### Band gaps of crystals that contain gallium

Using FLEUR MaX-R8.1 with WC, I calculated the band gaps of 14 crystals that contain gallium, as listed below. I used structures that had been relaxed beforehand with HSE06. The mean atomic mass was derived from the formula rather than from the runs.

```
crystal     structure  mean atomic mass (u)  band gap (eV)
NaGaO2           R-3m                  31.2            3.2
KGaO2            R-3m                  35.2            3.2
AlGaIn2N4        Cmmm                  47.8            0.7
Al2GaAg3S6       P31m                  53.3            1.3
GaInCu2S4         I-4                  55.0            0.4
Ga2BAs2P         Imm2                  55.2            0.3
Ga4SiGeS2         I-4                  55.5            0.9
LaGa2Ag3O6       C2/m                  58.2            1.0
AgGaS2           P3m1                  60.4            0.8
Ga2GeS          I-42d                  61.0            0.5
GaInAsP          Pmm2                  72.6            0.2
Ga3CuP2Te2      P-4m2                  73.7            0.2
Zn2GaAgSe4      I-42m                  78.0            0.6
GaCuTe2         I-42d                  97.1            0.2
```

The band gap and the mean atomic mass tended to move in opposite directions: where the band gap was larger, the mean atomic mass was mostly lower. One exception was AgGaS2: its band gap was larger than that of GaInCu2S4 (0.8 eV against 0.4 eV), yet its mean atomic mass was higher (60.4 u against 55.0 u).